Table of density of states near the Fermi level, change in volume per atom and distance to the site's neighbours for point defects in crystals that contain silicon

Using the unnamed code and PBE, the density of states near the Fermi level, change in volume per atom and distance to the site's neighbours were calculated for 9 point defects in crystals that contain silicon, as listed in the table below.

```
crystal     crystal structure                      defect  DOS within 0.4 eV of the Fermi level (states/eV per atom)  change in volume (%)  mean distance to neighbours (Å)
Si2Ge5Sn                 P3m1   P-doped, cell of 32 atoms                                                       0.13                  -1.7                             2.45
MnSi2                  I4/mcm  As-doped, cell of 24 atoms                                                       0.70                   0.9                             2.47
ZnSiAs2                   R3m  Ag-doped, cell of 28 atoms                                                       0.23                   0.8                             2.51
LaRu3Si2               P6/mmm                      25% Ga                                                       0.91                   1.2                             2.53
NiPtSiGe                   Pm  Ga-doped, cell of 32 atoms                                                       0.37                   1.0                             2.71
Pt8Si5Ge3                  Pm  Ga-doped, cell of 32 atoms                                                       0.26                  -0.4                             2.71
HfTi3Si3Ge                 Pm  Zr-doped, cell of 32 atoms                                                       0.40                   1.1                             2.75
PdPt5Si3                   C2  Au-doped, cell of 36 atoms                                                       0.28                   0.7                             2.76
PdPtSiGe               P2_1/m  Bi-doped, cell of 32 atoms                                                       0.31                   2.8                             2.87
```

Looking at the density of states near the Fermi level, P-doped Si2Ge5Sn is at the low end of the table with 0.13 states/eV per atom and LaRu3Si2 with 25% Ga at the high end with 0.91 states/eV per atom. The change in volume per atom mostly rises along with the density of states near the Fermi level. It does not hold for As-doped MnSi2 and Bi-doped PdPtSiGe. Here the crystal with the higher density of states near the Fermi level, As-doped MnSi2 (0.70 states/eV per atom against 0.31 states/eV per atom), is also the one whose change in volume per atom is smaller (0.9 % against 2.8 %). Averaged over the 5 crystals that contain germanium, the density of states near the Fermi level is 0.29 states/eV per atom. For the rest it is 0.53 states/eV per atom.